### Formation energy, maximum zone-centre phonon frequency without LO shift and volume per atom for a set of crystals that contain zinc

Calculations with r2SCAN in the unnamed plane-wave code were carried out for 16 crystals that contain zinc, and the resulting formation energy, maximum zone-centre phonon frequency without LO shift and volume per atom are tabulated below. It should be kept in mind that the mean atomic mass depends only on the formula and is not a computed result.

| crystal | formation energy (eV/atom) | mean atomic mass (u) | max. phonon at Γ, no LO shift (cm⁻¹) | volume per atom (Å³) |
|---|---|---|---|---|
| MgZnO2 (C2/m) | -2.2552 | 30.4 | 592.61 | 9.509 |
| ZnSnO3 (R-3) | -1.7200 | 46.4 | 632.90 | 11.398 |
| BaZn3O4 (Cmmm) | -1.6957 | 49.7 | 600.82 | 15.547 |
| ZnCdO2 (P-4m2) | -1.3703 | 52.4 | 509.77 | 13.858 |
| ZnS (zinc blende) | -0.9980 | 48.7 | 273.16 | 19.564 |
| Zn3SeS2 (P3m1) | -0.9357 | 56.5 | 334.24 | 20.602 |
| ZnCd3S4 (I-42m) | -0.8621 | 66.4 | 301.60 | 23.783 |
| TiZnIr2 (Heusler) | -0.7999 | 124.4 | 252.76 | 14.052 |
| MgZn3Te2Se2 (P3m1) | -0.7737 | 79.2 | 324.20 | 26.689 |
| ZnCu2SiS4 (Pmn2_1) | -0.6965 | 43.6 | 516.09 | 17.917 |
| LiZnPt2 (P4/mmm) | -0.6046 | 115.6 | 457.84 | 13.307 |
| ZnGaAuSe3 (Cm) | -0.5188 | 94.8 | 264.17 | 23.931 |
| K2ZnCdBi2 (P-6m2) | -0.3713 | 112.3 | 152.42 | 35.639 |
| NaZnGe (P4/nmm) | -0.1299 | 53.7 | 195.25 | 20.110 |
| ZnAl7 (P4/mmm) | 0.0172 | 31.8 | 342.02 | 15.785 |
| ZnIn2Ag (Heusler) | 0.1328 | 100.7 | 93.37 | 20.953 |

A tendency can be seen in the table: where the maximum zone-centre phonon frequency without LO shift is higher, the volume per atom is usually smaller. Exceptions do occur. For Zn3SeS2, a maximum zone-centre phonon frequency without LO shift of 334.24 cm⁻¹ is found together with a volume per atom of 20.602 Å³, and for TiZnIr2, a maximum zone-centre phonon frequency without LO shift of 252.76 cm⁻¹ together with a volume per atom of 14.052 Å³. Thus Zn3SeS2 has the higher maximum zone-centre phonon frequency without LO shift, but its volume per atom is larger. Of the crystals listed, ZnSnO3 has the highest maximum zone-centre phonon frequency without LO shift (632.90 cm⁻¹), while ZnIn2Ag has the lowest maximum zone-centre phonon frequency without LO shift (93.37 cm⁻¹). For the 4 crystals that contain oxygen, the maximum zone-centre phonon frequency without LO shift averages 584.02 cm⁻¹. The remaining crystals average 292.26 cm⁻¹.